The outward shift of the neighbours, defect formation energy and maximum shift of a host atom shown here for 14 point defects in crystals that contain scandium were obtained by calculation, with PBEsol as the method and VASP 6.6.1 as the program.

```
crystal     crystal structure                                                               defect  mean outward shift of neighbours (Å)  defect formation energy (eV)  max. shift of a host atom (Å)
NaScCdHg                 P4mm                                  Na-on-Cd antisite, cell of 32 atoms                                 0.054                           0.6                           0.15
YSc3O6                     R3                                          Y vacancy, cell of 39 atoms                                 0.283                          12.5                           0.33
LuScAlInO6                 R3                                  Al-on-Sc antisite, cell of 40 atoms                                -0.124                           1.9                           0.16
ScAl2In3N6               P3m1                           In vacancy (site 2 of 3), cell of 35 atoms                                 0.098                           6.2                           0.16
Sc2InN3                  C2/m                                         In vacancy, cell of 35 atoms                                 0.099                           4.7                           0.13
ScAl3N4                 Pm-3m                                  Al-on-Sc antisite, cell of 32 atoms                                -0.078                          -0.1                           0.08
Sc3GaN4                 P-43m                                         Sc vacancy, cell of 31 atoms                                 0.251                           9.5                           0.28
ScBiTeO2                 Fmm2  Sc vacancy, −2% biaxial strain in the (110) plane, cell of 24 atoms                                 0.159                           7.3                           0.18
ScAlMgO4                  R3m                  O vacancy (next to 1 Mg and 3 Sc), cell of 27 atoms                                -0.012                           6.6                           0.20
Sc3InN4                I4/mmm                                         In vacancy, cell of 31 atoms                                 0.065                           4.6                           0.07
YScO3                     R3c                                   Y-on-Sc antisite, cell of 30 atoms                                 0.100                           0.4                           0.14
LuScTa2O8                  C2                            O vacancy (site 1 of 4), cell of 23 atoms                                -0.006                           5.9                           0.15
MgScB4                   Pmmm                            B vacancy (site 2 of 2), cell of 23 atoms                                 0.163                           2.7                           0.17
ScGaO3                    R3c                                         Sc vacancy, cell of 39 atoms                                 0.177                          13.5                           0.29
```

The maximum shift of a host atom spans from 0.07 Å for the In vacancy in Sc3InN4 up to 0.33 Å for the Y vacancy in YSc3O6. As a rule, though not a strict one, the crystals with a higher defect formation energy are also those with a larger maximum shift of a host atom. The In vacancy in Sc2InN3 does not fit this tendency: its defect formation energy is higher than that of the Al-on-Sc antisite in LuScAlInO6 (4.7 eV against 1.9 eV), yet its maximum shift of a host atom is smaller (0.13 Å against 0.16 Å). If we separate out the 4 crystals that contain indium, their mean maximum shift of a host atom is 0.13 Å, against 0.20 Å for the rest. The defects are neutral, and their energies refer to atoms exchanged with the pure elements.